A table of surface energy, minimum direct gap and ionisation energy for films with (010) faces

This table brings together 12 films with (010) faces and their surface energy, minimum direct gap and ionisation energy. The numbers come from PBE calculations run in SIESTA 5.4.2.

| crystal | crystal structure | film | surface energy (J/m²) | minimum direct gap (eV) | ionisation energy (eV) |
|---|---|---|---|---|---|
| Ag2S(010) | Cmcm | 14.8 Å | 0.226 | 1.37 | 5.478 |
| LaSeBr(010) | Pnma | 9.0 Å | 0.236 | 2.09 | 6.213 |
| Na3Ag2F5(010) | Immm | 7.3 Å | 0.306 | 1.64 | 4.848 |
| Cd4Se3S(010) | Cm | 6.5 Å | 0.307 | 1.96 | 5.921 |
| Na4VSbAs4(010) | I222 | 7.0 Å | 0.387 | 0.44 | 3.563 |
| CaMgC4(010) | Cm | 7.4 Å | 0.477 | 2.87 | 5.790 |
| Ta2O5(010) | Cmmm | 12.9 Å | 0.664 | 1.92 | 5.328 |
| Al4SbAsP2(010) | Cm | 10.1 Å | 0.697 | 0.89 | 5.051 |
| Ba2CuO3(010) | Immm | 8.2 Å | 0.749 | 0.52 | 2.821 |
| TiO2(010) | Pbca | 13.9 Å | 0.942 | 2.23 | 7.517 |
| ZrHfO4(010) | P2_1/m | 7.2 Å | 0.994 | 3.61 | 5.861 |
| Li2AlGaO4(010) | C2/m | 7.2 Å | 1.832 | 2.44 | 5.677 |

- As a rule of thumb, the minimum direct gap tends to be larger where the ionisation energy is higher. There are exceptions.
- LaSeBr(010) goes against this: its ionisation energy is higher than that of CaMgC4(010) (6.213 eV against 5.790 eV), yet its minimum direct gap is smaller (2.09 eV against 2.87 eV).
- Compare Cd4Se3S(010) with ZrHfO4(010): the ionisation energy is almost equal, 5.921 eV against 5.861 eV, while the minimum direct gap is 1.96 eV against 3.61 eV.